Results for films with (001) faces: density of states near the Fermi level and work function

This table holds calculated values of density of states near the Fermi level and work function for 13 films with (001) faces. The calculations used optB88-vdW and were run in VASP. All crystals entered the calculations in structures previously relaxed with PBE.

<table>
<tr><th>crystal</th><th>crystal structure</th><th>film</th><th>DOS within 0.2 eV of the Fermi level (states/eV per atom)</th><th>work function (eV)</th></tr>
<tr><td>W2Mo5(001)</td><td>–</td><td>10 Å, Mo at the surface</td><td>0.888</td><td>4.13</td></tr>
<tr><td>Al6Co(001)</td><td>C2/m</td><td>19.0 Å</td><td>0.483</td><td>4.17</td></tr>
<tr><td>PtSi(001)</td><td>Pnma</td><td>6.0 Å</td><td>0.535</td><td>4.94</td></tr>
<tr><td>Ta2VC3(001)</td><td>–</td><td>14 Å, Ta at the surface</td><td>0.608</td><td>4.37</td></tr>
<tr><td>AlSb2As3(001)</td><td>–</td><td>8 Å, Sb at the surface</td><td>0.446</td><td>4.70</td></tr>
<tr><td>ZrHf2C3(001)</td><td>Immm</td><td>19.8 Å</td><td>0.275</td><td>3.93</td></tr>
<tr><td>Ta4V3Mo2C9(001)</td><td>–</td><td>14 Å, Mo at the surface</td><td>0.509</td><td>4.65</td></tr>
<tr><td>Mo2C(001)</td><td>Pbcn</td><td>10.4 Å</td><td>0.761</td><td>4.02</td></tr>
<tr><td>ZrN(001)</td><td>rock salt</td><td>6.9 Å</td><td>0.374</td><td>2.57</td></tr>
<tr><td>AlIn2As3(001)</td><td>–</td><td>8 Å, In at the surface</td><td>0.432</td><td>4.49</td></tr>
<tr><td>Ta4Nb2V3C9(001)</td><td>–</td><td>14 Å, Nb at the surface</td><td>0.595</td><td>4.06</td></tr>
<tr><td>Hf2Ta4V3C9(001)</td><td>–</td><td>14 Å, Hf at the surface</td><td>0.475</td><td>3.74</td></tr>
<tr><td>NbW2Mo4(001)</td><td>–</td><td>10 Å, Nb at the surface</td><td>0.877</td><td>3.73</td></tr>
</table>

We find no clear link between the density of states near the Fermi level and the work function for this set of crystals. The work function is largest for PtSi(001) at 4.94 eV and smallest for ZrN(001) at 2.57 eV.